# Calculated elastic constant C11 and elastic constant C13 for crystals that contain aluminium

This entry covers 21 crystals that contain aluminium. Their elastic constant C11 and elastic constant C13 come from PET-MAD-S 1.6 calculations run in UPET 0.3.1.

```
crystal,structure,C11 (GPa),C13 (GPa)
AlIn4Sb2P3,R3m,91,34.0
AlIn4Sb3N2,R3m,81,42.7
AlPd3Pb2,R-3m,141,82.6
Al6Ru,R-3,220,75.7
AlGaBi2Sb4,I-42m,37,35.1
AlGa3In2N6,P31m,302,97.4
Al3InC3,P-6m2,234,46.5
AlB5As2P4,P3m1,283,41.0
ScAl2Ga3N6,P3m1,332,103.2
ScAl2BSb4,P3m1,72,37.7
Al2GaN3,I-4m2,402,148.8
NbAl2Ru3,P-3m1,368,141.9
Zn6AlBi,R-3m,97,41.1
AlIn2As2N,I-4m2,142,62.2
AlGa4As5,I-4m2,125,45.9
TiAlMoC,P-3m1,281,90.8
Al2Ga5N7,R-3m,526,91.9
AlBSbN,R3m,115,17.7
AlAuTe2,R-3m,103,52.8
Al8Bi4AsP3,R3m,95,32.4
AlAg2Ir2As,P4mm,187,79.0
```

Looking at the elastic constant C13, AlBSbN is at the low end of the table with 17.7 GPa and Al2GaN3 at the high end with 148.8 GPa. The elastic constant C11 mostly rises along with the elastic constant C13.

AlPd3Pb2 does not fit this tendency. Its elastic constant C13 is higher than that of AlB5As2P4 (82.6 GPa against 41.0 GPa), yet its elastic constant C11 is lower (141 GPa against 283 GPa). Averaged over the 5 crystals that contain antimony, the elastic constant C13 is 33.4 GPa. For the rest it is 77.1 GPa. TiAlMoC and Al2Ga5N7 have nearly the same elastic constant C13 (90.8 GPa and 91.9 GPa) but clearly different elastic constants C11 (281 GPa and 526 GPa).